## Results for crystals of space group P-1 that contain tellurium: lattice parameter c and mean nearest-neighbour distance

For 7 crystals of space group P-1 that contain tellurium, the table shows the lattice parameter c and mean nearest-neighbour distance. These were obtained from PBEsol calculations in VASP.

```
crystal	c (Å)	mean nearest-neighbour distance (Å)
Na4TeO5	8.53	2.094
Sn2Sb2Te5	11.52	2.980
Ag4TeO5	8.44	2.058
Ge2Sb2Te5	11.21	2.875
Cs2SiTe4	10.25	2.872
Ca4Zr3HfTe12	10.64	2.906
K4TeO5	9.32	2.218
```

- The lattice parameter c ranges from 8.44 Å for Ag4TeO5 to 11.52 Å for Sn2Sb2Te5.
- Crystals with a larger lattice parameter c mostly have a larger mean nearest-neighbour distance as well. There are exceptions.
- Compare Ge2Sb2Te5 with Ca4Zr3HfTe12. The lattice parameter c is larger for Ge2Sb2Te5 (11.21 Å) than for Ca4Zr3HfTe12 (10.64 Å). Still, the mean nearest-neighbour distance of Ge2Sb2Te5 is smaller, at 2.875 Å against 2.906 Å.
- The 3 crystals that contain oxygen have a mean lattice parameter c of 8.76 Å. For the others, the mean is 10.91 Å.